The table lists the minimum direct gaps of 11 crystals that contain zinc, calculated with PBEsol+D3 in PySCF. Before these calculations, PBEsol relaxes the crystal structures. Unlike the other columns, the mean atomic mass follows directly from the formula.

| crystal | minimum direct gap (eV) | mean atomic mass (u) |
|---|---|---|
| Zn4TeSe2S (P3m1) | 0.268 | 72.39 |
| Zn3TeSeS (P3m1) | 0.284 | 72.46 |
| ZnCd3Se4 (P-43m) | 0.581 | 89.81 |
| KZnSb (P-6m2) | 0.639 | 75.41 |
| ZnCd3Te4 (P-43m) | 0.794 | 114.13 |
| ZnSe (zinc blende) | 1.203 | 72.18 |
| Zn3SeS2 (P3m1) | 1.292 | 56.54 |
| Zn2SeS (R3m) | 1.357 | 60.45 |
| Zn2SeS (P-4m2) | 1.488 | 60.45 |
| Zn2SeS (Cm) | 1.534 | 60.45 |
| ZnGa4CdO8 (F-43m) | 1.944 | 41.76 |

The minimum direct gap peaks at 1.944 eV for ZnGa4CdO8 and bottoms out at 0.268 eV for Zn4TeSe2S. Crystals with a larger minimum direct gap mostly have a lower mean atomic mass. ZnCd3Te4 and Zn4TeSe2S go against this tendency: ZnCd3Te4 has the larger minimum direct gap (0.794 eV against 0.268 eV), yet its mean atomic mass is higher (114.13 u against 72.39 u).